A table of crystals of four elements: elastic constant C33, elastic constant C13, density and elastic constant C12

What follows is a set of 8 crystals of four elements, with the elastic constant C33, elastic constant C13, density and elastic constant C12 of each worked out by calculation with PET-OMAD-S+D3(BJ) in UPET.

| crystal | C33 (GPa) | C13 (GPa) | density (g/cm³) | C12 (GPa) |
|---|---|---|---|---|
| Rb2GeSnBr6 (P4/mmm) | 61.5 | 6.6 | 4.2 | 5.93 |
| SrCaAsBr (P4/mmm) | 123.0 | 4.1 | 4.3 | 40.82 |
| AlIn2AsP2 (P3m1) | 132.7 | 43.0 | 4.6 | 49.92 |
| Sb2TeSeS (R3m) | 57.3 | 30.9 | 6.3 | 19.21 |
| AlGa2As2P (P3m1) | 143.4 | 41.2 | 4.5 | 49.72 |
| Y2GaInN4 (P-42m) | 168.0 | 106.8 | 5.7 | 127.39 |
| AlGaPN (P3m1) | 239.6 | 78.4 | 4.0 | 79.68 |
| MgZn5Te3Se3 (P3m1) | 107.4 | 33.6 | 5.4 | 48.50 |

As a loose trend, the elastic constant C33 is higher in those crystals whose elastic constant C12 is higher. One pair that breaks the pattern is AlIn2AsP2 and AlGa2As2P. Although AlIn2AsP2 has a higher elastic constant C12 (49.92 GPa, compared with 49.72 GPa for AlGa2As2P), its elastic constant C33 is lower (132.7 GPa, compared with 143.4 GPa). Averaged over the 3 crystals that contain gallium, the elastic constant C33 is 183.7 GPa. For the others, it is 96.4 GPa.

Not all of these crystals have necessarily been made, and calculations like these cannot show whether they can be. Some exist only in theory.